Formation energy and minimum direct gap for a set of crystals of three elements

The formation energy and minimum direct gap of 12 crystals of three elements were computed with revPBE in Quantum ESPRESSO. The table collects the results. Unlike the other columns, the mean atomic mass comes from the formula, not from the calculations.

```
crystal,structure,formation energy (eV/atom),minimum direct gap (eV),mean atomic mass (u)
LiInTe2,I-42d,-0.6652,1.387,94.2
LiInSe2,I-42d,-0.8622,1.609,69.9
YInO3,P3m1,-2.2733,1.807,50.3
Al5InN6,R32,-0.8139,2.117,27.8
LiInS2,I-42d,-0.9207,2.198,46.5
ScAl5N6,R32,-1.1907,2.775,22.0
MgSiN2,I-42d,-1.0135,3.783,20.1
LuYO3,P3m1,-3.3961,4.363,62.4
MgSiN2,Pna2_1,-1.0435,4.380,20.1
LaYO3,P3m1,-3.2812,4.470,55.2
LaLuO3,P3m1,-3.3048,4.522,72.4
SiGeO4,I-4,-2.0977,4.703,27.5
```

At -0.6652 eV/atom, the formation energy of LiInTe2 is the highest in the set. The formation energy of LuYO3 is the lowest, at -3.3961 eV/atom. The minimum direct gap tends to fall as the formation energy rises.

An exception is MgSiN2 (I-42d). Its formation energy is higher than that of YInO3 (-1.0135 eV/atom against -2.2733 eV/atom), but its minimum direct gap is larger: 3.783 eV against 1.807 eV. Crystals that contain oxygen (5 of them) have a mean formation energy of -2.8706 eV/atom, compared with -0.9300 eV/atom for the others.